Calculated Poisson's ratio, maximum zone-centre phonon frequency without LO shift, longitudinal speed of sound and elastic constant C13 for crystals of space group P-3m1

This table lists the Poisson's ratio, maximum zone-centre phonon frequency without LO shift, longitudinal speed of sound and elastic constant C13 of 18 crystals of space group P-3m1. All values were calculated with SevenNet-l3i5 in SevenNet.

| crystal | Poisson's ratio | max. phonon at Γ, no LO shift (cm⁻¹) | longitudinal speed of sound (km/s) | C13 (GPa) |
|---|---|---|---|---|
| CdGe2Te3 | 0.320 | 153 | 3.3 | 34.0 |
| Cu5AuSn6 | 0.385 | 196 | 3.4 | 58.0 |
| SrZrI2 | 0.268 | 157 | 3.5 | 27.4 |
| MnPd9Pt2 | 0.346 | 205 | 4.5 | 110.0 |
| CdCu2SnO4 | 0.391 | 710 | 4.6 | 72.7 |
| Al3CuPt | 0.380 | 355 | 4.8 | 92.0 |
| SrCa2P2 | 0.266 | 253 | 5.0 | 25.4 |
| BaSr2O3 | 0.252 | 397 | 5.2 | 48.0 |
| TaMoC2 | 0.298 | 547 | 6.2 | 186.9 |
| LaYFe2O6 | 0.352 | 706 | 6.3 | 128.7 |
| Ba3Zr2SnO9 | 0.252 | 761 | 6.5 | 93.3 |
| ScAlCu2O4 | 0.346 | 747 | 6.8 | 98.1 |
| LaYAl2O6 | 0.345 | 812 | 6.8 | 140.4 |
| ScGa2InO6 | 0.310 | 630 | 6.9 | 124.8 |
| AlGa2InO6 | 0.339 | 638 | 6.9 | 117.0 |
| Hf3V3Al6C10 | 0.245 | 854 | 7.4 | 110.8 |
| Sc2AlN3 | 0.282 | 784 | 9.0 | 92.9 |
| TiAl4C4 | 0.232 | 826 | 9.7 | 66.2 |

The maximum zone-centre phonon frequency without LO shift spans a range from 153 cm⁻¹ for CdGe2Te3 to 854 cm⁻¹ for Hf3V3Al6C10. In most cases a higher longitudinal speed of sound goes with a higher maximum zone-centre phonon frequency without LO shift.

Take TaMoC2 and CdCu2SnO4. The longitudinal speed of sound of TaMoC2 is higher, 6.2 km/s against 4.6 km/s. But its maximum zone-centre phonon frequency without LO shift is lower, 547 cm⁻¹ against 710 cm⁻¹. The mean maximum zone-centre phonon frequency without LO shift is 269 cm⁻¹ for the 3 crystals that contain strontium. It is 595 cm⁻¹ for all the others.